### The volume per atom and Debye temperature of crystals of space group Cm

The 9 crystals of space group Cm in the table below are compared by their volume per atom and Debye temperature, which were computed with SevenNet at the SevenNet-0 level.

```json
[
  {"crystal": "LaGdY10", "volume per atom (Å³)": 33.011, "elastic Debye temperature (K)": 106},
  {"crystal": "TiAu4Pt4", "volume per atom (Å³)": 16.524, "elastic Debye temperature (K)": 160},
  {"crystal": "MgCd4HgSeS5", "volume per atom (Å³)": 26.504, "elastic Debye temperature (K)": 192},
  {"crystal": "MgCd4HgS6", "volume per atom (Å³)": 25.885, "elastic Debye temperature (K)": 205},
  {"crystal": "NiCu2Ag", "volume per atom (Å³)": 13.123, "elastic Debye temperature (K)": 261},
  {"crystal": "Hf3VO8", "volume per atom (Å³)": 14.126, "elastic Debye temperature (K)": 351},
  {"crystal": "Hf8C3N3", "volume per atom (Å³)": 13.885, "elastic Debye temperature (K)": 361},
  {"crystal": "Si7Ge3", "volume per atom (Å³)": 21.298, "elastic Debye temperature (K)": 409},
  {"crystal": "Mg2In2CdSiO8", "volume per atom (Å³)": 12.434, "elastic Debye temperature (K)": 412}
]
```

Crystals with a larger volume per atom tend to have a lower Debye temperature, although this is a general tendency and not a strict rule. When Si7Ge3 and NiCu2Ag are compared, the tendency is reversed: Si7Ge3 has the larger volume per atom, 21.298 Å³ against 13.123 Å³, yet its Debye temperature is higher, 409 K against 261 K.